## Calculated band gap, surface energy and ionisation energy of films that contain yttrium

The band gap, surface energy and ionisation energy of 6 films that contain yttrium were calculated with r2SCAN+D3(BJ)-ATM in the unnamed plane-wave code, and the results are collected in the following table.

```
crystal        crystal structure    film  band gap (eV)  surface energy (J/m²)  ionisation energy (eV)
Y2ScInN4(010)               C2/m   8.4 Å          0.635                   2.55                   3.493
YScInN3(010)                Imm2   4.7 Å          1.779                   1.18                   3.875
YSc2N3(001)                 Cmcm  11.7 Å          0.502                   1.32                   3.384
LaYO3(11-20)               P-3m1   5.6 Å          2.817                   1.48                   3.958
YNbO4(010)                  C2/c  16.4 Å          3.836                   1.45                   7.407
Y2O3(11-20)                P-3m1   7.3 Å          3.248                   1.73                   4.517
```

Sorting by ionisation energy reproduces the order by band gap exactly, crystal for crystal. Of all the crystals in the table, YNbO4(010) has the largest band gap, 3.836 eV, and YSc2N3(001) the smallest, 0.502 eV. Taking the 3 crystals that contain oxygen as one group, we find a mean band gap of 3.300 eV, and for all other crystals 0.972 eV.